A table of formation energy, mean nearest-neighbour distance and density for crystals of space group Pa-3

We calculated the formation energy, mean nearest-neighbour distance and density of 9 crystals of space group Pa-3 using r2SCAN as implemented in the unnamed code. The table below collects the values.

| crystal | formation energy (eV/atom) | mean nearest-neighbour distance (Å) | density (g/cm³) |
|---|---|---|---|
| InSb | -0.150 | 2.82 | 6.1 |
| RuO2 | -1.119 | 1.98 | 7.8 |
| WP2 | 0.386 | 2.34 | 7.9 |
| PtP2 | -0.795 | 2.26 | 9.1 |
| PtSe2 | -0.208 | 2.55 | 9.9 |
| PtAs2 | -0.601 | 2.45 | 10.6 |
| PtSb2 | -0.528 | 2.70 | 10.6 |
| TaO2 | -2.567 | 2.06 | 11.0 |
| PtBi2 | -0.265 | 2.80 | 13.1 |

The mean nearest-neighbour distance ranged from 1.98 Å for RuO2 to 2.82 Å for InSb. Where the mean nearest-neighbour distance was larger, the formation energy was usually higher too.

A counterexample came from PtSb2 and WP2: with 2.70 Å the mean nearest-neighbour distance of PtSb2 was larger than the 2.34 Å of WP2, but its formation energy of -0.528 eV/atom was lower than 0.386 eV/atom. Where only one element changed, moving down its group, the mean nearest-neighbour distance went up steadily: PtP2 2.26 Å, PtAs2 2.45 Å, PtSb2 2.70 Å, PtBi2 2.80 Å.